Table 1 gives calculated values of band gaps for 12 crystals that contain scandium. The calculations used r2SCAN and were run in VASP. All calculations start from structures that had been relaxed with PBE. The mean atomic mass requires no calculation beyond the formula of each crystal.

```
crystal             mean atomic mass (u)  band gap (eV)
Sc2AlBi3 (P-6m2)                   124.0           0.00
ScGaInSb3 (I4mm)                    99.1           0.00
ScTaPb2S6 (Fm-3m)                   83.3           0.43
ScTaPb2O6 (P4/mmm)                  73.6           2.48
ScAs (rock salt)                    59.9           0.00
LuScO3 (I4/mcm)                     53.6           1.83
ScGaInN3 (I4mm)                     45.3           0.56
ScPdC2 (P4/nmm)                     43.8           0.00
Y4Sc2AlInN8 (Pm)                    43.7           1.02
Sc2TaNbO8 (Pmmm)                    41.0           2.58
Y3ScO6 (R3)                         40.8           5.12
Sc2TiSiO7 (Cm)                      25.3           4.42
```

Averaged over the 5 crystals that contain oxygen, the band gap is 3.29 eV. For the rest of the table the mean is 0.29 eV. The data show a tendency for the band gap and the mean atomic mass to move in opposite directions. A crystal with a larger band gap mostly has a lower mean atomic mass. ScTaPb2O6 runs against this tendency when compared with ScPdC2. Its band gap is larger, with 2.48 eV as opposed to 0.00 eV. Its mean atomic mass, however, is higher, with 73.6 u as opposed to 43.8 u.